Calculations with PET-OMat-S in UPET 0.3.1 gave the formation energy, shear modulus, elastic constant C13 and elastic constant C44 of 14 crystals that contain niobium, which are listed in the table.

| crystal | formation energy (eV/atom) | shear modulus (GPa) | C13 (GPa) | C44 (GPa) |
|---|---|---|---|---|
| ZrNb2CN2 (P3m1) | -1.0337 | 133.8 | 201 | 172.99 |
| TaNb3N4 (P-6m2) | -1.0816 | 177.0 | 197 | 180.42 |
| NbMo2CN2 (P3m1) | -0.5329 | 189.4 | 183 | 167.79 |
| Ti2TaNbRu4 (P4/mmm) | -0.4937 | 71.2 | 180 | 79.35 |
| Ti2NbCN2 (P3m1) | -1.2978 | 149.3 | 178 | 164.80 |
| Nb3W (P4/mmm) | 0.0011 | 20.5 | 163 | 9.85 |
| Ta3Nb2 (I4/mmm) | 0.0033 | 20.8 | 155 | 13.52 |
| Ta2Nb2VN5 (P-6m2) | -1.1510 | 211.4 | 147 | 179.65 |
| Nb5C2N3 (P-6m2) | -0.8058 | 179.5 | 144 | 155.24 |
| ZrNbCN (P3m1) | -1.0528 | 127.3 | 132 | 90.46 |
| Ta2NbP3 (P-6) | -0.3532 | 36.5 | 116 | 70.02 |
| TaNbP2 (P4/mmm) | -0.5037 | 73.1 | 74 | 42.26 |
| NbSnH4 (R-3m) | 0.1536 | 18.3 | 36 | 2.94 |
| TaNbSe8 (P422) | -0.5269 | 33.4 | 17 | 28.92 |

The formation energy ranged from -1.2978 eV/atom for Ti2NbCN2 to 0.1536 eV/atom for NbSnH4. A higher elastic constant C44 tended to go with a lower formation energy in this table. Not every pair followed it. NbMo2CN2 had a higher elastic constant C44 than ZrNbCN (167.79 GPa against 90.46 GPa), but a formation energy of -0.5329 eV/atom, which was higher than the -1.0528 eV/atom of ZrNbCN.